### Calculated minimum direct gap, lattice parameter a and density for crystals with the rock-salt structure

This table covers 14 crystals with the rock-salt structure. Their minimum direct gap, lattice parameter a and density were calculated in GPAW 26.7.0 at the WC level.

```
crystal  minimum direct gap (eV)  a (Å)  density (g/cm³)
GeTe                         0.2  5.903              6.5
PbTe                         0.6  6.432              8.4
BaO                          1.9  5.517              6.1
BaSe                         2.0  6.568              5.1
BaS                          2.1  6.351              4.4
ZnO                          2.3  4.267              7.0
GaN                          2.5  4.247              7.3
LiH                          2.8  4.019              0.8
CaO                          4.0  4.777              3.4
NaH                          4.6  4.802              1.4
MgO                          4.6  4.221              3.6
AlN                          5.6  4.055              4.1
NaF                          6.2  4.646              2.8
LiF                          8.8  4.054              2.6
```

In this set, the lattice parameter a is largest for BaSe (6.568 Å) and smallest for LiH (4.019 Å). Across the table, minimum direct gap and lattice parameter a mostly move in opposite directions, a larger minimum direct gap usually meaning a smaller lattice parameter a. Compare NaF and LiH: NaF has the larger minimum direct gap, 6.2 eV against 2.8 eV, yet its lattice parameter a of 4.646 Å is larger than the 4.019 Å found for LiH. Down the group, the lattice parameter a rises at every step: BaO 5.517 Å, BaS 6.351 Å, BaSe 6.568 Å. Mean lattice parameter a: 6.145 Å for the 3 crystals that contain barium, 4.675 Å for the others.